### Point defects in crystals that contain nitrogen: defect formation energy, outward shift of the neighbours and maximum shift of a host atom

Below are the defect formation energy, outward shift of the neighbours and maximum shift of a host atom of 8 point defects in crystals that contain nitrogen. They were calculated with UPET, using PET-OMat-S.

```
crystal,crystal structure,defect,defect formation energy (eV),mean outward shift of neighbours (Å),max. shift of a host atom (Å)
VMo3N4,P-3m1,"Mo vacancy (site 1 of 2), cell of 31 atoms",1.20,0.0,0.2
GaInAsN,R3m,"As-on-Ga antisite, cell of 28 atoms",1.66,-0.1,0.1
TiTaWN3,P3m1,"N vacancy (next to 3 Ta and 3 W), cell of 23 atoms",2.42,0.0,0.0
InAlN2,I-42d,"N vacancy, cell of 31 atoms",2.44,0.2,0.2
Zr4HfN5,R-3m,"Zr vacancy (site 1 of 2), cell of 29 atoms",2.98,0.1,0.1
Zr4HfC2N3,Cm,"Zr vacancy (site 3 of 4), cell of 29 atoms",4.38,0.1,0.1
Nb3CN2,R32,"Nb vacancy, cell of 23 atoms",4.46,0.1,0.2
Ca2BrN,R-3m,"Ca vacancy, cell of 27 atoms",4.92,0.3,0.3
```

The Ca vacancy in Ca2BrN had the highest defect formation energy in the table (4.92 eV), and the Mo vacancy in VMo3N4 had the lowest defect formation energy (1.20 eV). Crystals with a higher defect formation energy mostly had a larger outward shift of the neighbours as well. The Zr vacancy in Zr4HfC2N3 was an exception when compared with the N vacancy in InAlN2. Its defect formation energy was higher, 4.38 eV against 2.44 eV, and yet its outward shift of the neighbours was smaller, 0.1 Å against 0.2 Å. Each defect was neutral, and its energy was calculated for atoms exchanged with the pure elements.